Results for crystals of two elements: volume per atom and density

For 6 crystals of two elements, the table gives the volume per atom and density calculated with BLYP+D4 in VASP 6.6.1. Unlike the other columns, the mean atomic mass comes directly from the formula.

| crystal | structure | volume per atom (Å³) | mean atomic mass (u) | density (g/cm³) |
|---|---|---|---|---|
| Li2Se | antifluorite | 17.44 | 31 | 2.9 |
| TiSi2 | Fddd | 14.03 | 35 | 4.1 |
| PbF2 | fluorite | 18.11 | 82 | 7.5 |
| MoSi2 | P6_222 | 13.36 | 51 | 6.3 |
| WC | WC type | 10.56 | 98 | 15.4 |
| HfO2 | rutile | 12.71 | 70 | 9.2 |

Density and volume per atom tend to move in opposite directions here: a larger volume per atom mostly comes with a lower density. Not every pair follows this. For PbF2, the volume per atom is larger than for TiSi2 (18.11 Å³ against 14.03 Å³), but the density is higher (7.5 g/cm³ against 4.1 g/cm³). Density is the mean atomic mass divided by the volume per atom. For PbF2, the mean atomic mass of 82 u against 35 u for TiSi2 more than makes up for its larger volume per atom, which is why PbF2 is the denser crystal. The largest volume per atom in the table belongs to PbF2 (18.11 Å³), the smallest to WC (10.56 Å³).